For this exercise I calculated the densities of states near the Fermi level of 14 crystals that contain niobium with r2SCAN, running Quantum ESPRESSO, and collected the results in the table below. All calculations start from structures relaxed with another method, PBEsol. Only the mean atomic mass is not a calculated result here. The formula determines it.

| crystal | mean atomic mass (u) | DOS within 0.2 eV of the Fermi level (states/eV per atom) |
|---|---|---|
| TaNbN2 (Pmm2) | 75.5 | 0.048 |
| HfTa2NbC4 (I4/mmm) | 85.2 | 0.285 |
| ZrHfNbN3 (P3m1) | 67.4 | 0.334 |
| NbSi2 (P6_222) | 49.7 | 0.337 |
| Nb2CrSi6 (C222) | 45.1 | 0.383 |
| NbVN2 (P-3m1) | 43.0 | 0.421 |
| NbO2 (rutile) | 41.6 | 0.464 |
| TiNbS4 (Cmmm) | 44.8 | 0.467 |
| NbMoN2 (I4_1/amd) | 54.2 | 0.566 |
| TaNbVN3 (P3m1) | 61.1 | 0.578 |
| NbMoN2 (P4/mmm) | 54.2 | 0.578 |
| NbMnSi (P-62m) | 58.6 | 0.603 |
| NbP (rock salt) | 61.9 | 0.685 |
| NbCo3 (Cu3Au type) | 67.4 | 0.837 |

Density of states near the Fermi level does not follow mean atomic mass here in any way I can make out. A mean density of states near the Fermi level of 0.304 states/eV per atom holds for the 3 crystals that contain tantalum, and one of 0.516 states/eV per atom for all others.